### Computed density, volume per atom and net spin moment per atom for a set of crystals of three elements

Calculations with r2SCAN in the unnamed plane-wave code provide the density, volume per atom and net spin moment per atom of 13 crystals of three elements, which are set out in the table below. Unlike the other columns, the mean atomic mass is not calculated but simply follows from the formula of each crystal.

\begin{tabular}{lrrrr}
\hline
crystal & mean atomic mass (u) & density (g/cm³) & volume per atom (Å³) & net moment per atom (μB) \\
\hline
MnAg4Sn (R3m) & 101 & 8.7 & 19.186 & 0.00 \\
ZrVO4 (Pc) & 34 & 5.3 & 10.723 & 0.17 \\
Ni2Pt3Ir5 (Cm) & 166 & 19.8 & 13.976 & 0.18 \\
LiCu2F5 (Cmcm) & 29 & 4.0 & 11.970 & 0.25 \\
TiV7O16 (P1) & 28 & 4.5 & 10.258 & 0.29 \\
Mg4VO5 (I4/m) & 23 & 4.0 & 9.477 & 0.30 \\
NbMo3O8 (P2/m) & 42 & 6.1 & 11.595 & 0.58 \\
HoRu2Ge2 (I4/mmm) & 102 & 9.6 & 17.788 & 0.73 \\
Nd2CuO4 (I4/mmm) & 59 & 7.5 & 13.173 & 0.83 \\
MnNi6O8 (Fm-3m) & 36 & 6.1 & 9.667 & 1.00 \\
GdB3C3 (R3m) & 32 & 5.4 & 9.959 & 1.00 \\
TbCuAs2 (P4/nmm) & 93 & 8.3 & 18.661 & 1.52 \\
Gd2SbO2 (I4/mmm) & 94 & 7.7 & 20.250 & 2.80 \\
\hline
\end{tabular}

The mean atomic mass and the volume per atom broadly move together in this set, so that crystals with a higher mean atomic mass mostly show a larger volume per atom as well. Ni2Pt3Ir5 runs against this tendency: its mean atomic mass of 166 u is higher than that of Gd2SbO2 (94 u), yet its volume per atom, 13.976 Å³, is smaller than the 20.250 Å³ found for Gd2SbO2. The largest volume per atom in the table is found for Gd2SbO2, namely 20.250 Å³, and the smallest for Mg4VO5, namely 9.477 Å³. For the 3 crystals that contain vanadium, the volume per atom averages 10.153 Å³, whereas for the remaining crystals it averages 14.623 Å³.